Listed below are 11 crystals that contain magnesium with their formation energy, band gap and density, as obtained from PBEsol calculations in the unnamed plane-wave code. With PBEsol, calculated band gaps tend to be smaller than the measured values. Not all of the crystals listed are necessarily obtainable, and calculations of this kind cannot decide this. Some exist only on paper.

| crystal | structure | formation energy (eV/atom) | band gap (eV) | density (g/cm³) |
|---|---|---|---|---|
| MgZrO3 | R3c | -3.170 | 4.77 | 4.750 |
| MgZnCd3O5 | Cm | -1.410 | 0.22 | 5.926 |
| Mg5ZnS6 | P4/mmm | -1.336 | 1.24 | 3.063 |
| MgGeN2 | Pna2_1 | -0.673 | 2.74 | 4.399 |
| MgHg3SO3 | P3m1 | -0.579 | 0.00 | 7.989 |
| MgCd2Te3 | Pm | -0.526 | 1.15 | 5.158 |
| Mg2CdHg2Te5 | C222 | -0.456 | 0.59 | 5.870 |
| MgAg | CsCl type | -0.251 | 0.00 | 6.195 |
| MgAg2 | cubic Laves | -0.101 | 0.00 | 7.057 |
| CaYMg4 | F-43m | -0.090 | 0.00 | 2.382 |
| Mg3ZnIn6Cd6 | P1 | -0.019 | 0.00 | 7.100 |

A higher formation energy mostly goes with a smaller band gap in this set. The tendency does not hold in every case. Compare MgGeN2 and MgZnCd3O5: the former has the higher formation energy (-0.673 eV/atom against -1.410 eV/atom), but its band gap is larger (2.74 eV against 0.22 eV). Among the 3 crystals that contain oxygen, the formation energy averages -1.720 eV/atom. The other crystals average -0.431 eV/atom.